Point defects in crystals that contain oxygen compared by gap between filled and empty levels and outward shift of the neighbours

Using the unnamed code and the r2SCAN method, we computed the gap between filled and empty levels and outward shift of the neighbours for 10 point defects in crystals that contain oxygen, and the table gathers them in one place.

| crystal | crystal structure | defect | gap between filled and empty levels (eV) | mean outward shift of neighbours (Å) |
|---|---|---|---|---|
| ScAlBi2O6 | R3 | Al vacancy, cell of 39 atoms | 0.0 | 0.259 |
| KNaLi6Pb2O8 | P1 | Pb vacancy (site 1 of 2), cell of 35 atoms | 0.8 | 0.189 |
| LiCoO2 | R-3m | Co vacancy, cell of 27 atoms | 0.3 | 0.165 |
| Ga3InCu4O8 | P2/m | In-on-Ga antisite (site 2 of 3), cell of 32 atoms | 1.0 | 0.127 |
| AlCuO2 | P6_3/mmc | Al vacancy, −2.4% biaxial strain in the (0001) plane, cell of 31 atoms | 0.0 | 0.126 |
| ZnRh2O4 | spinel | Rh-on-Zn antisite, cell of 56 atoms | 0.9 | 0.093 |
| Sr2HfTiO6 | I4/m | Hf-on-Ti antisite, cell of 40 atoms | 3.3 | 0.077 |
| Si3GeO8 | Cmmm | O vacancy (site 3 of 3), cell of 23 atoms | 4.2 | -0.167 |
| Zr2HfTiO8 | I-42m | Ti-on-Zr antisite, cell of 48 atoms | 3.6 | -0.169 |
| GeBi2O5 | Cmc2_1 | O vacancy (1-fold site), cell of 31 atoms | 2.8 | -0.207 |

Crystals with a larger outward shift of the neighbours tend to have a smaller gap between filled and empty levels. Compare the Pb vacancy in KNaLi6Pb2O8 and the Al vacancy in AlCuO2: the outward shift of the neighbours is larger for the Pb vacancy in KNaLi6Pb2O8 (0.189 Å, against 0.126 Å), while the gap between filled and empty levels is larger (0.8 eV, against 0.0 eV).